### Calculated density, elastic constant C11, elastic constant C44 and bulk modulus of crystals that contain titanium

The table lists the density, elastic constant C11, elastic constant C44 and bulk modulus of 11 crystals that contain titanium, calculated with PET-OMat-S in UPET 0.3.1.

```json
[
  {"crystal": "ScTi3N4", "structure": "Pm-3m", "density (g/cm³)": 5.06, "C11 (GPa)": 491.80, "C44 (GPa)": 153.7, "bulk modulus (GPa)": 249.3},
  {"crystal": "Sr2TiMnO6", "structure": "P4/mmm", "density (g/cm³)": 5.20, "C11 (GPa)": 269.42, "C44 (GPa)": 105.0, "bulk modulus (GPa)": 146.4},
  {"crystal": "Ti3NbN4", "structure": "I4/mmm", "density (g/cm³)": 6.07, "C11 (GPa)": 543.57, "C44 (GPa)": 120.4, "bulk modulus (GPa)": 276.0},
  {"crystal": "Ti2TaAlC2", "structure": "P6_3/mmc", "density (g/cm³)": 6.92, "C11 (GPa)": 341.01, "C44 (GPa)": 121.3, "bulk modulus (GPa)": 167.8},
  {"crystal": "Ti3Pd3Si2Ge", "structure": "P-62m", "density (g/cm³)": 7.11, "C11 (GPa)": 225.79, "C44 (GPa)": 85.4, "bulk modulus (GPa)": 154.8},
  {"crystal": "HfTi2C2N", "structure": "P-3m1", "density (g/cm³)": 8.01, "C11 (GPa)": 475.99, "C44 (GPa)": 171.3, "bulk modulus (GPa)": 246.1},
  {"crystal": "HfTi2N3", "structure": "P-3m1", "density (g/cm³)": 8.45, "C11 (GPa)": 433.91, "C44 (GPa)": 168.6, "bulk modulus (GPa)": 252.3},
  {"crystal": "TiCoBi", "structure": "half-Heusler", "density (g/cm³)": 9.56, "C11 (GPa)": 230.19, "C44 (GPa)": 47.3, "bulk modulus (GPa)": 124.9},
  {"crystal": "Ti2Ta2Co5Ni", "structure": "P4mm", "density (g/cm³)": 10.16, "C11 (GPa)": 230.88, "C44 (GPa)": 76.3, "bulk modulus (GPa)": 178.9},
  {"crystal": "TiTaN2", "structure": "P-6m2", "density (g/cm³)": 10.48, "C11 (GPa)": 561.46, "C44 (GPa)": 99.8, "bulk modulus (GPa)": 299.1},
  {"crystal": "TiIrWMo", "structure": "F-43m", "density (g/cm³)": 13.97, "C11 (GPa)": 379.68, "C44 (GPa)": 99.4, "bulk modulus (GPa)": 244.2}
]
```

Crystals with a higher elastic constant C11 tend to have a higher bulk modulus. A deviation: ScTi3N4 has elastic constant C11 491.80 GPa and bulk modulus 249.3 GPa, while HfTi2N3 has elastic constant C11 433.91 GPa and bulk modulus 252.3 GPa. Although the elastic constant C11 of ScTi3N4 is higher, its bulk modulus is lower. These results do not establish that every crystal listed can be made. Some of the crystals exist only on paper.